Below are calculated lattice parameter a, Debye temperature and elastic constant C11 for 9 crystals with the cubic perovskite structure that contain oxygen. Method: SevenNet-l3i5, program: SevenNet 0.13.0.

\begin{tabular}{lrrr}
\hline
crystal & a (Å) & elastic Debye temperature (K) & C11 (GPa) \\
\hline
BaRuO3 & 4.0639 & 433 & 247.5 \\
BaZrO3 & 4.2555 & 512 & 289.5 \\
SrHfO3 & 4.1406 & 496 & 339.4 \\
ScAlO3 & 3.6477 & 811 & 353.2 \\
HfGeO3 & 4.0888 & 424 & 338.0 \\
MgTiO3 & 3.8418 & 719 & 341.2 \\
GaCoO3 & 3.6905 & 369 & 228.8 \\
TiBiO3 & 3.9494 & 368 & 256.4 \\
AlCoO3 & 3.6244 & 509 & 290.8 \\
\hline
\end{tabular}

The highest elastic constant C11 belongs to ScAlO3 (353.2 GPa), the lowest to GaCoO3 (228.8 GPa). Elastic constant C11 and Debye temperature tend to move together here. The crystals with a higher elastic constant C11 mostly show a higher Debye temperature. Compare SrHfO3 and BaZrO3: SrHfO3 has an elastic constant C11 of 339.4 GPa and BaZrO3 one of 289.5 GPa, so SrHfO3 has the higher elastic constant C11. Its Debye temperature is lower, though: 496 K for SrHfO3, 512 K for BaZrO3. The elastic constant C11 hardly differs between HfGeO3 (338.0 GPa) and MgTiO3 (341.2 GPa), yet the Debye temperature does: 424 K against 719 K.